# Computed values for crystals with the rock-salt structure: lattice parameter a and formation energy

Calculations with SevenNet-l3i5, performed in SevenNet, provide the lattice parameter a and formation energy of 14 crystals with the rock-salt structure, which are shown in the table. The mean atomic mass is not a result of the calculations. It follows directly from the chemical formula.

```
crystal   a (Å)  formation energy (eV/atom)  mean atomic mass (u)
NaH      4.8251                       -0.18                 12.00
AlN      4.0635                       -1.28                 20.49
VN       4.1250                       -1.00                 32.47
FeN      4.0853                        0.18                 34.93
MgSe     5.5083                       -1.21                 51.64
CaSe     5.9674                       -2.02                 59.52
SiSn     5.6595                        0.35                 73.40
YAs      5.8383                       -1.56                 81.91
SrSe     6.3007                       -2.06                 83.30
TmN      4.8106                       -1.86                 91.47
CuTe     5.4856                        0.01                 95.57
PbS      6.0090                       -0.54                119.63
SbTe     6.3372                        0.00                124.68
LaTe     6.4918                       -1.60                133.25
```

Among the crystals in the table, LaTe has the largest lattice parameter a, at 6.4918 Å, and AlN the smallest, at 4.0635 Å. As a rule, though not without exceptions, the crystals whose mean atomic mass is higher are also those whose lattice parameter a is larger. The comparison of TmN with CaSe runs against this pattern. Although TmN has a higher mean atomic mass (91.47 u versus 59.52 u), its lattice parameter a of 4.8106 Å is smaller than that of CaSe (5.9674 Å).